Calculated mean nearest-neighbour distance and density for crystals of space group P6/mmm

For 11 crystals of space group P6/mmm, mean nearest-neighbour distance and density were calculated with PET-OMat-S in UPET, and the table gives the results. Mean atomic mass needs no calculation and is derived from the formula.

| crystal | mean nearest-neighbour distance (Å) | mean atomic mass (u) | density (g/cm³) |
|---|---|---|---|
| KC8 | 1.611 | 15 | 2.0 |
| RbC8 | 1.637 | 20 | 2.4 |
| Al | 2.702 | 27 | 2.6 |
| CsC8 | 1.655 | 25 | 2.9 |
| LaH2F | 2.374 | 40 | 3.7 |
| YC2 | 2.021 | 38 | 6.2 |
| LaNi2Si3 | 2.540 | 57 | 6.2 |
| Na2Ni3Pd3Ge4 | 2.567 | 69 | 6.9 |
| SrScCu10 | 2.557 | 64 | 7.1 |
| Al2InBi3 | 3.066 | 133 | 7.8 |
| ZrFe6Ge6 | 2.524 | 66 | 8.0 |

- Density and mean atomic mass tend to rise together in this table.
- The tendency fails for CsC8 and Al: density 2.9 g/cm³ against 2.6 g/cm³, mean atomic mass 25 u against 27 u. The crystal with the higher density, CsC8, has the lower mean atomic mass.
- More room per atom explains why Al is less dense than CsC8 even with heavier atoms. Its volume per atom is 17.1 Å³, against 14.8 Å³ for CsC8.
- Split by whether they contain carbon, the crystals give mean densities of 3.4 g/cm³ for the 4 that do and 6.0 g/cm³ for the others.
- ZrFe6Ge6 has the highest density in the table, 8.0 g/cm³. The lowest belongs to KC8, with 2.0 g/cm³.
- For KC8 2.0 g/cm³, RbC8 2.4 g/cm³, CsC8 2.9 g/cm³, which differ only in one element from the same group, the density rises steadily.